**Results for the electron affinity and ionisation energy of films with (110) faces**

Using VASP and LAK, we determined the electron affinity and ionisation energy of 12 films with (110) faces. The table summarizes these results. The crystal structures had been relaxed with r2SCAN before these calculations.

```
crystal          crystal structure    film  electron affinity (eV)  ionisation energy (eV)
LiCl(110)                rock salt  19.7 Å                   1.320                    7.15
Li4HN(110)                  I4_1/a   3.4 Å                   1.590                    2.86
AlPO4(110)                  C222_1   5.1 Å                   2.303                    8.86
Ca2AuBi(110)               Heusler   5.3 Å                   3.092                    3.33
ZnS(110)               zinc blende   7.7 Å                   3.184                    6.46
AlN(110)               zinc blende   4.7 Å                   3.287                    5.34
TaP(110)                    I4_1md   5.9 Å                   3.828                    3.87
TaAlO4(110)                 I4_1md   4.6 Å                   3.982                    8.39
Ti2GaPt2Sb(110)              I-42d  10.7 Å                   4.176                    4.23
RhPSe(110)                   P2_13   8.2 Å                   4.544                    4.61
Si2GeC(110)                  I-42d   8.8 Å                   4.767                    4.88
Cs2PtBr6(110)                Fm-3m  15.0 Å                   5.021                    6.74
```

Of the crystals listed, Cs2PtBr6(110) had the largest electron affinity (5.021 eV) and LiCl(110) the smallest (1.320 eV). Within this set of crystals, the ionisation energy showed no clear dependence on the electron affinity.